## A table of gap between filled and empty levels and defect formation energy for point defects in crystals that contain zinc

For 12 point defects in crystals that contain zinc, the gap between filled and empty levels and defect formation energy were calculated with r2SCAN. The calculations were done in VASP. The table shows the results.

| crystal | crystal structure | defect | gap between filled and empty levels (eV) | defect formation energy (eV) |
|---|---|---|---|---|
| MgZnSiO4 | Imma | Si-on-Mg antisite, cell of 28 atoms | 1.28 | 5.4 |
| Ca3Zn2Cu2P4 | P-3m1 | P vacancy (3-fold site), cell of 32 atoms | 0.00 | 4.6 |
| Zn4SeS3 | P3m1 | S vacancy (site 2 of 3), cell of 31 atoms | 1.62 | 4.2 |
| Zn3Hg2S5 | R3m | S vacancy (site 3 of 5), cell of 29 atoms | 0.86 | 4.1 |
| Zn5HgSe6 | Pm | Zn vacancy (site 1 of 5), cell of 23 atoms | 0.00 | 3.5 |
| Zn5CdTeSe5 | Cm | Zn vacancy (site 3 of 5), cell of 35 atoms | 0.00 | 3.5 |
| Mg3ZnO4 | Cmmm | Zn-on-Mg antisite (site 2 of 2), cell of 32 atoms | 3.93 | 3.0 |
| SrZn2P2 | P-3m1 | Zn vacancy, cell of 29 atoms | 0.00 | 2.7 |
| Zn2InCuSe4 | I-42m | Zn vacancy, cell of 31 atoms | 0.00 | 2.6 |
| Mg2Zn4Te5Se | P3m1 | Zn-on-Mg antisite (site 1 of 2), cell of 36 atoms | 1.30 | 0.9 |
| Zn2Pb6Se5S3 | Pm | Se-on-S antisite (next to 3 Zn), cell of 32 atoms | 1.00 | −0.1 |
| Mg3Zn5O8 | Cm | Mg-on-Zn antisite (site 1 of 4), cell of 32 atoms | 2.26 | −2.5 |

The gap between filled and empty levels of the Si-on-Mg antisite in MgZnSiO4 (1.28 eV) is almost equal to that of the Zn-on-Mg antisite in Mg2Zn4Te5Se (1.30 eV). Yet the defect formation energy differs clearly, with 5.4 eV for the Si-on-Mg antisite in MgZnSiO4 and 0.9 eV for the Zn-on-Mg antisite in Mg2Zn4Te5Se. I could not find a clear trend between the gap between filled and empty levels and the defect formation energy in this table. Of the crystals in the table, 3 contain oxygen. Their mean gap between filled and empty levels is 2.49 eV. The mean gap between filled and empty levels of all others is 0.53 eV.